Tabulated are calculated band gaps (WC, PySCF) for 13 crystals of space group P-3m1. The calculations use structures previously relaxed with PBE. The mean atomic mass requires no calculation beyond the formula.

\begin{tabular}{lrr}
\hline
crystal & mean atomic mass (u) & band gap (eV) \\
\hline
BaCd2P2 & 85 & 0.518 \\
Zr2NbO6 & 41 & 0.000 \\
AlInCu2O4 & 42 & 0.467 \\
Cr2CN & 33 & 0.000 \\
TaNbC2 & 74 & 0.000 \\
TaW2 & 183 & 0.000 \\
Lu2O3 & 80 & 3.744 \\
ScAlCu2O4 & 33 & 1.644 \\
HgSn2Te2Se & 129 & 0.000 \\
AlGaCu2O4 & 36 & 1.046 \\
Zr2HfO6 & 51 & 3.351 \\
La2O3 & 65 & 3.730 \\
Zr2GeO6 & 39 & 1.972 \\
\hline
\end{tabular}

Mean atomic mass and band gap show no clear relation in this table.